Table of degree of spin polarisation near the Fermi level, maximum atomic spin moment and density of states near the Fermi level for crystals that contain vanadium

For 11 crystals that contain vanadium, PBEsol calculations in SIESTA yield the degree of spin polarisation near the Fermi level, maximum atomic spin moment and density of states near the Fermi level shown in the table. These calculations use structures previously relaxed with r2SCAN.

```
crystal	structure	degree of spin polarisation (%)	max. spin moment of an atom (μB)	DOS within 0.2 eV of the Fermi level (states/eV per atom)
VAu	P4/nmm	12	0.4	1.136
V2CoNi2Si4	P3m1	55	0.7	0.583
Sr2VO4	I4/mmm	83	0.8	0.315
Ba2TiVO6	P4/mmm	68	0.9	0.224
TiVO4	I-4m2	93	0.9	0.515
Zr2HfVN4	Pmm2	23	1.5	0.449
Hf3V2N5	Immm	36	1.5	0.519
Zr3V2N5	Immm	38	1.5	0.557
VCu3	P6_3/mmc	15	1.6	0.875
VBO3	R-3c	100	1.9	0.461
VAg3	Cu3Au type	38	2.9	0.706
```

VAg3 has the largest maximum atomic spin moment in the table, at 2.9 μB, and VAu the smallest, at 0.4 μB. We see no clear trend linking the density of states near the Fermi level to the maximum atomic spin moment in these data.